For 12 crystals with the rock-salt structure, the lattice parameter a and density were calculated with MACE-MPA-0 in MACE. The results are given in the following table. The values of mean atomic mass were taken from the formulas and are not outputs of the calculations.

\begin{tabular}{lrrr}
\hline
crystal & a (Å) & density (g/cm³) & mean atomic mass (u) \\
\hline
FeN & 4.0872 & 6.795 & 34.9 \\
HfC & 4.6506 & 12.580 & 95.3 \\
GdN & 4.9912 & 9.149 & 85.6 \\
AuS & 5.2718 & 10.383 & 114.5 \\
HfGe & 5.4178 & 10.489 & 125.6 \\
TiBi & 5.7215 & 9.108 & 128.4 \\
CaS & 5.7237 & 2.555 & 36.1 \\
PrP & 5.9472 & 5.428 & 85.9 \\
ScBi & 6.0217 & 7.725 & 127.0 \\
NaI & 6.5344 & 3.568 & 74.9 \\
KBr & 6.6943 & 2.635 & 59.5 \\
TlI & 7.1415 & 6.041 & 165.6 \\
\hline
\end{tabular}

A tendency is apparent: where the density is higher, the lattice parameter a is usually smaller. One exception is HfGe, compared with FeN. Although the density of HfGe is higher (10.489 g/cm³ against 6.795 g/cm³), its lattice parameter a (5.4178 Å) is larger than that of FeN (4.0872 Å).

Another case of this kind is found in TlI and CaS. The density of TlI, 6.041 g/cm³, is higher than that of CaS, 2.555 g/cm³. Nevertheless, the lattice parameter a of TlI (7.1415 Å) is larger than that of CaS (5.7237 Å). The lattice parameter a ranges from 4.0872 Å for FeN to 7.1415 Å for TlI.